## Comparing maximum shift of a host atom, outward shift of the neighbours and defect formation energy across point defects in crystals that contain zirconium

Here, 13 point defects in crystals that contain zirconium are listed with their maximum shift of a host atom, outward shift of the neighbours and defect formation energy. Each value was computed with MACE-MPA-0 in MACE.

| crystal | crystal structure | defect | max. shift of a host atom (Å) | mean outward shift of neighbours (Å) | defect formation energy (eV) |
|---|---|---|---|---|---|
| ZrSiC2 | P3m1 | Si-on-Zr antisite (site 3 of 3), cell of 36 atoms | 0.24 | −0.229 | −0.65 |
| Zr4N3 | R3m | N vacancy (site 3 of 3), cell of 27 atoms | 0.07 | 0.030 | −0.50 |
| ZrTiN2 | R-3m | Ti-on-Zr antisite, cell of 28 atoms | 0.06 | −0.060 | −0.01 |
| ZrHf | WC type | Hf-on-Zr antisite, cell of 36 atoms | 0.01 | −0.013 | 0.00 |
| Zr4GeSb7 | Pm | Sb vacancy (site 7 of 7), cell of 23 atoms | 0.27 | −0.073 | 1.04 |
| ZrHfSi2O8 | I-4m2 | Zr-on-Si antisite (site 1 of 2), cell of 36 atoms | 0.46 | 0.221 | 1.96 |
| ZrAl3 | I4/mmm | Al vacancy (site 2 of 2), cell of 35 atoms | 0.02 | −0.012 | 2.08 |
| ZrMoN2 | P-6m2 | Mo-on-Zr antisite, cell of 32 atoms | 0.54 | −0.058 | 2.14 |
| ZrHf4N5 | R-3m | Hf vacancy (site 1 of 2), cell of 39 atoms | 0.09 | 0.093 | 2.45 |
| ZrTi2N3 | P2/m | Ti vacancy (site 3 of 3), cell of 23 atoms | 0.12 | 0.078 | 3.94 |
| ZrTiPb2O6 | Amm2 | O vacancy (next to 2 Ti), cell of 29 atoms | 0.35 | 0.249 | 4.57 |
| Zr2Hf2C3N | R-3m | Hf vacancy, cell of 31 atoms | 0.13 | 0.119 | 6.22 |
| ZrTiO4 | I-4m2 | Zr vacancy, −1% biaxial strain in the (001) plane, cell of 29 atoms | 0.43 | 0.130 | 14.30 |

Most crystals with a larger outward shift of the neighbours also show a higher defect formation energy. This does not have to hold for every pair. One exception can be seen when the Zr-on-Si antisite in ZrHfSi2O8 is compared with the Ti vacancy in ZrTi2N3. The Zr-on-Si antisite in ZrHfSi2O8 has the larger outward shift of the neighbours, 0.221 Å against 0.078 Å. But its defect formation energy is lower, 1.96 eV against 3.94 eV. Every defect in this list is neutral. Atoms are exchanged with the pure elements to form it, and the energies are given on that basis.